Crystals of space group Cmmm: Fermi velocity, mean nearest-neighbour distance and density of states near the Fermi level

This table lists the Fermi velocity, mean nearest-neighbour distance and density of states near the Fermi level of 15 crystals of space group Cmmm. The values were calculated with PBEsol in VASP 6.6.1.

| crystal | mean Fermi velocity (×10⁵ m/s) | mean nearest-neighbour distance (Å) | DOS within 0.2 eV of the Fermi level (states/eV per atom) |
|---|---|---|---|
| Ni3Pt | 2.4 | 2.54 | 1.6 |
| CoNi3 | 2.4 | 2.44 | 1.4 |
| Fe3Ni | 2.9 | 2.41 | 1.1 |
| Fe3Co | 3.2 | 2.41 | 0.9 |
| CoRu | 3.2 | 2.51 | 1.6 |
| TiTa3 | 3.5 | 2.82 | 1.6 |
| CuRh | 3.6 | 2.54 | 1.2 |
| VAl | 3.7 | 2.63 | 0.6 |
| TaMn | 4.0 | 2.54 | 1.0 |
| NbRu | 4.5 | 2.64 | 1.2 |
| TiW3 | 4.7 | 2.72 | 0.8 |
| MnAu3 | 5.8 | 2.82 | 0.4 |
| W3Mo | 7.4 | 2.73 | 0.5 |
| ZnAl | 13.5 | 2.64 | 0.4 |
| AlGe | 13.8 | 2.82 | 0.4 |

The mean Fermi velocity differs between two groups. It is 10.3 ×10⁵ m/s for the 3 crystals that contain aluminium. It is 4.0 ×10⁵ m/s for the others. Most crystals with a higher density of states near the Fermi level show a lower Fermi velocity. This does not have to hold for every pair.

One exception can be seen when NbRu is compared with Fe3Co. NbRu has the higher density of states near the Fermi level, 1.2 states/eV per atom against 0.9 states/eV per atom. But its Fermi velocity is higher, 4.5 ×10⁵ m/s against 3.2 ×10⁵ m/s. TiTa3 and Fe3Ni also do not follow the tendency. Of the two, TiTa3 has the higher density of states near the Fermi level, 1.6 states/eV per atom compared with 1.1 states/eV per atom. Its Fermi velocity, however, is higher. It is 3.5 ×10⁵ m/s for TiTa3 and 2.9 ×10⁵ m/s for Fe3Ni.